**Computed mean nearest-neighbour distance and surface energy of films that contain sulfur**

This file holds mean nearest-neighbour distance and surface energy for 17 films that contain sulfur. The values come from CHGNet 0.3.0 calculations run in the chgnet package.

```
crystal            crystal structure    film  mean nearest-neighbour distance (Å)  surface energy (J/m²)
HfSO(001)                      P2_13   8.4 Å                                 2.16                  0.828
Pd4S(100)                    P-42_1c   7.8 Å                                 2.29                  0.704
CoS2(001)                       Pa-3   5.4 Å                                 2.18                  0.470
CoSbS(100)                    Pmn2_1   3.6 Å                                 2.26                  0.462
AlGaS3(001)                     C2/m  13.8 Å                                 2.29                  0.415
CeAsS(100)                    P4/nmm   3.9 Å                                 2.68                  0.407
Zn3SeS2(11-20)                   R3m   5.8 Å                                 2.32                  0.316
Zn2SeS(11-20)                    R3m   3.9 Å                                 2.31                  0.250
CuInS2(110)                    I-42d   5.9 Å                                 2.29                  0.214
Ga2S3(010)                        Cc   9.6 Å                                 2.25                  0.206
MgCd5SeS5(10-10)                P31m  12.4 Å                                 2.52                  0.197
ZnCd3Se2S2(010)                   Cm   8.4 Å                                 2.46                  0.182
NaBiS2(11-20)                   R-3m   4.0 Å                                 2.64                  0.139
BaMoS3(10-10)               P6_3/mmc   5.8 Å                                 2.62                  0.129
Cd2Hg2SeS3(11-20)               P3m1   8.5 Å                                 2.54                  0.117
K2S(111)                antifluorite  17.2 Å                                 3.24                  0.099
GaAuTeS(11-20)                   R3m   6.4 Å                                 2.40                 -0.069
```

Among these crystals, the surface energy of HfSO(001) is highest, at 0.828 J/m². The surface energy of GaAuTeS(11-20) is lowest, at -0.069 J/m². As a rule of thumb, a larger mean nearest-neighbour distance comes with a lower surface energy in this table. Some crystals do not follow it. CeAsS(100) is an exception. Its mean nearest-neighbour distance is larger than that of GaAuTeS(11-20) (2.68 Å against 2.40 Å). Yet its surface energy is higher: 0.407 J/m² against -0.069 J/m². Pd4S(100) and Zn3SeS2(11-20) have nearly the same mean nearest-neighbour distance (2.29 Å and 2.32 Å). Their surface energy differs clearly: 0.704 J/m² against 0.316 J/m².